**Minimum optical phonon frequency and maximum zone-centre phonon frequency without LO shift of crystals of space group Cm that contain nitrogen**

For 13 crystals of space group Cm that contain nitrogen we calculated the minimum optical phonon frequency and maximum zone-centre phonon frequency without LO shift with PET-OMAD-S in UPET, and the table collects those values. Unlike the other values, the mean atomic mass doesn't come from a calculation. The formula fixes it.

```
crystal      min. optical phonon at Γ (cm⁻¹)  max. phonon at Γ, no LO shift (cm⁻¹)  mean atomic mass (u)
Al3B3Sb2N4                            -77.96                                  1172                  34.4
Al3In2Sb2N3                            58.09                                   672                  59.6
YAlInN3                                79.56                                   718                  45.5
Sc3Al2InN6                             98.43                                   709                  32.3
SiGeSnN4                              108.07                                   821                  39.4
YSc3InN5                              114.52                                   614                  40.9
Al2B3AsN4                             126.98                                  1005                  21.7
InB5As3N3                             127.88                                  1272                  36.3
TaNbN2                                143.16                                   583                  75.5
AlGa2BN4                              144.84                                   814                  29.2
GaB5As3N3                             145.73                                   906                  32.5
Zr3Nb3CN5                             159.92                                   695                  52.9
AlB5As3N3                             176.75                                   905                  29.0
```

Mean atomic mass and minimum optical phonon frequency don't seem to be connected in any clear way for these crystals.

The table lists imaginary phonon frequencies as negative numbers. So wherever a negative value shows up, the structure is not stable in this form. These calculations do not settle whether the crystals can be made. Some of them have only ever existed on paper.